## Results for films with (111) faces: surface energy and mean nearest-neighbour distance

The table below lists the surface energy and mean nearest-neighbour distance of 10 films with (111) faces, which I calculated with MEAM in LAMMPS.

```json
[
  {"crystal": "FeNi3(111)", "crystal structure": "Cu3Au type", "film": "4.0 Å", "surface energy (J/m²)": 1.916, "mean nearest-neighbour distance (Å)": 2.4519},
  {"crystal": "Co(111)", "crystal structure": "fcc", "film": "12.2 Å", "surface energy (J/m²)": 1.922, "mean nearest-neighbour distance (Å)": 2.4708},
  {"crystal": "Fe3Ni(111)", "crystal structure": "Cu3Au type", "film": "8.3 Å", "surface energy (J/m²)": 2.005, "mean nearest-neighbour distance (Å)": 2.5084},
  {"crystal": "Cu3Pd(111)", "crystal structure": "Cu3Au type", "film": "6.3 Å", "surface energy (J/m²)": 1.300, "mean nearest-neighbour distance (Å)": 2.5223},
  {"crystal": "Cu(111)", "crystal structure": "fcc", "film": "16.8 Å", "surface energy (J/m²)": 1.169, "mean nearest-neighbour distance (Å)": 2.5325},
  {"crystal": "Cu3Pt(111)", "crystal structure": "Cu3Au type", "film": "10.6 Å", "surface energy (J/m²)": 1.377, "mean nearest-neighbour distance (Å)": 2.5809},
  {"crystal": "Ir(111)", "crystal structure": "fcc", "film": "4.5 Å", "surface energy (J/m²)": 2.837, "mean nearest-neighbour distance (Å)": 2.7153},
  {"crystal": "Pd(111)", "crystal structure": "fcc", "film": "13.4 Å", "surface energy (J/m²)": 1.434, "mean nearest-neighbour distance (Å)": 2.7409},
  {"crystal": "Ag(111)", "crystal structure": "fcc", "film": "21.5 Å", "surface energy (J/m²)": 0.833, "mean nearest-neighbour distance (Å)": 2.8606},
  {"crystal": "Ti(111)", "crystal structure": "fcc", "film": "19.0 Å", "surface energy (J/m²)": 2.050, "mean nearest-neighbour distance (Å)": 2.9219}
]
```

I find the largest mean nearest-neighbour distance for Ti(111), at 2.9219 Å, and the smallest for FeNi3(111), at 2.4519 Å. Knowing the surface energy of a crystal in this table tells us little about its mean nearest-neighbour distance.